The table lists the transverse speed of sound and band gap of 9 crystals of space group Cmc2_1, as calculated with PBEsol in the unnamed code.

| crystal | transverse speed of sound (km/s) | band gap (eV) |
|---|---|---|
| B3As2N | 5.735 | 1.628 |
| Ga3P2N | 3.662 | 1.518 |
| Si2N2O | 5.777 | 4.939 |
| Sr2MgSb2 | 2.101 | 0.764 |
| MnS | 1.917 | 1.136 |
| MnTe | 1.304 | 1.156 |
| Ge2N2O | 3.633 | 2.757 |
| MnSe | 1.508 | 1.332 |
| Al2GaN3 | 5.187 | 3.285 |

With 4.939 eV, the band gap of Si2N2O is the largest in the table. That of Sr2MgSb2, 0.764 eV, is the smallest. In most cases, the band gap is larger where the transverse speed of sound is higher.

An exception is formed by Sr2MgSb2 and MnTe: Sr2MgSb2 has the higher transverse speed of sound (2.101 km/s against 1.304 km/s), yet its band gap is smaller (0.764 eV against 1.156 eV). No steady trend in the band gap is seen along the series MnS 1.136 eV, MnSe 1.332 eV, MnTe 1.156 eV, in which a single element moves down its group. Crystals that contain nitrogen, 5 in number, average 2.825 eV in band gap, while the remaining crystals average 1.097 eV.